The table lists the mean nearest-neighbour distance, density and net spin moment per atom of 15 crystals of three elements, calculated with PBE in GPAW 26.7.0.

```
crystal	mean nearest-neighbour distance (Å)	density (g/cm³)	net moment per atom (μB)
MnCdO3 (I4/mcm)	1.99	6.750	0.00
MnAlO3 (P-1)	1.88	4.425	0.00
LiNi3C (Pm-3m)	2.03	6.101	0.13
CaNi4O8 (R-3m)	1.95	4.209	0.14
LaCo2P2 (I4/mmm)	2.41	6.577	0.19
TiFeH2 (Pmma)	1.77	5.605	0.28
AlCo2Ag (Heusler)	2.58	7.972	0.47
TaFe6Si6 (P6/mmm)	2.42	7.190	0.56
MnFeSn4 (I422)	2.77	8.325	0.65
Co3Ni3Ru2 (P4mm)	2.54	9.807	1.00
Mn3InC (Pm-3m)	2.14	7.893	1.17
CaZrCo10 (P6/mmm)	2.48	7.408	1.19
MnHgTe2 (P-4m2)	2.77	6.245	1.24
Mn3HgTe4 (P-3m1)	2.87	6.910	1.37
Fe9NiPt2 (P4/mmm)	2.55	10.374	2.16
```

On average, the net spin moment per atom is 0.05 μB for the 3 crystals that contain oxygen and 0.87 μB for the rest. On the whole, the net spin moment per atom and the mean nearest-neighbour distance rise together: where the net spin moment per atom is larger, the mean nearest-neighbour distance is mostly larger too. Mn3InC and AlCo2Ag go against this tendency. The net spin moment per atom of Mn3InC is larger (1.17 μB against 0.47 μB), while its mean nearest-neighbour distance is smaller: 2.14 Å against 2.58 Å. The same holds for TiFeH2 and MnCdO3: although TiFeH2 has a larger net spin moment per atom, 0.28 μB compared with 0.00 μB, its mean nearest-neighbour distance (1.77 Å) is smaller than that of MnCdO3 (1.99 Å).